### Crystals that contain cobalt: density of states near the Fermi level, density and mean nearest-neighbour distance

For 17 crystals that contain cobalt, the table gives the density of states near the Fermi level, density and mean nearest-neighbour distance as calculated with PBE in Quantum ESPRESSO.

\begin{tabular}{lrrrr}
\hline
crystal & structure & DOS within 0.2 eV of the Fermi level (states/eV per atom) & density (g/cm³) & mean nearest-neighbour distance (Å) \\
\hline
Co3NiCu2 & C2/m & 1.320 & 8.939 & 2.48 \\
Co3PdSi3Ge & R3 & 0.443 & 7.526 & 2.36 \\
Co2Ir & CdI2 type & 1.259 & 13.765 & 2.52 \\
Co3Pd & P-6m2 & 1.026 & 9.637 & 2.50 \\
CoSbS & Pmn2\_1 & 0.170 & 6.827 & 2.35 \\
Co3PdSi3Ge & Pm & 0.350 & 7.084 & 2.31 \\
Ta2Co3Ru3 & Pmmm & 1.110 & 12.973 & 2.64 \\
CoRuSi4 & R-3m & 0.343 & 5.401 & 2.32 \\
Al2CoCu2 & Imm2 & 0.452 & 6.269 & 2.48 \\
CoNiGe & P3m1 & 0.767 & 8.983 & 2.39 \\
Fe2Co2Ni3Pt & Pmm2 & 0.742 & 10.537 & 2.51 \\
Zr6Ga2Co & P-62m & 1.188 & 6.900 & 2.77 \\
CoRu & Cmme & 1.516 & 10.252 & 2.49 \\
LaCo2P2 & I4/mmm & 0.750 & 6.606 & 2.40 \\
CoNiPt2 & Pmm2 & 1.155 & 15.590 & 2.54 \\
MnCoPdPt & Pmm2 & 0.815 & 12.213 & 2.67 \\
Co2PtGe & Heusler & 1.141 & 12.292 & 2.57 \\
\hline
\end{tabular}

For the density of states near the Fermi level, the extremes are CoRu at 1.516 states/eV per atom and CoSbS at 0.170 states/eV per atom. A higher density of states near the Fermi level mostly goes with a larger mean nearest-neighbour distance in this table.

The tendency does not hold for Co3NiCu2 and MnCoPdPt: Co3NiCu2 has the higher density of states near the Fermi level, 1.320 states/eV per atom against 0.815 states/eV per atom, but a smaller mean nearest-neighbour distance, 2.48 Å against 2.67 Å. A mean density of states near the Fermi level of 0.379 states/eV per atom is found for the 3 crystals that contain silicon, and one of 0.958 states/eV per atom for the others.